## Fermi velocity, formation energy and mean nearest-neighbour distance of crystals that contain tantalum

Below are calculated values of the Fermi velocity, formation energy and mean nearest-neighbour distance for 9 crystals that contain tantalum. The method throughout was PBEsol, run in GPAW 26.7.0.

| crystal | structure | mean Fermi velocity (×10⁵ m/s) | formation energy (eV/atom) | mean nearest-neighbour distance (Å) |
|---|---|---|---|---|
| HfTaC | R3m | 4.2 | -0.6017 | 2.195 |
| TaMoSiC | R3m | 3.9 | -0.2848 | 2.262 |
| Ta2AlGa | Pmmm | 5.7 | -0.1803 | 2.799 |
| Li2TiTa | Pmm2 | 4.1 | 0.3487 | 2.700 |
| Ta2AlIr | Pmmm | 4.1 | -0.4205 | 2.740 |
| TiTaMo2 | P4mm | 4.5 | -0.0885 | 2.716 |
| TiTaCN | Pmm2 | 2.6 | -0.7778 | 2.191 |
| TaNbC | R3m | 3.8 | -0.5040 | 2.165 |
| LuYZrTa | Pmm2 | 2.5 | 0.2311 | 3.064 |

- Of the crystals listed, Li2TiTa has the highest formation energy, at 0.3487 eV/atom, whilst TiTaCN has the lowest, at -0.7778 eV/atom.
- On the whole, crystals with a larger mean nearest-neighbour distance also have a higher formation energy. The tendency is not without exceptions.
- Compare Ta2AlGa and Li2TiTa. Although Ta2AlGa has the larger mean nearest-neighbour distance (2.799 Å, with 2.700 Å for Li2TiTa), its formation energy is lower, at -0.1803 eV/atom against 0.3487 eV/atom.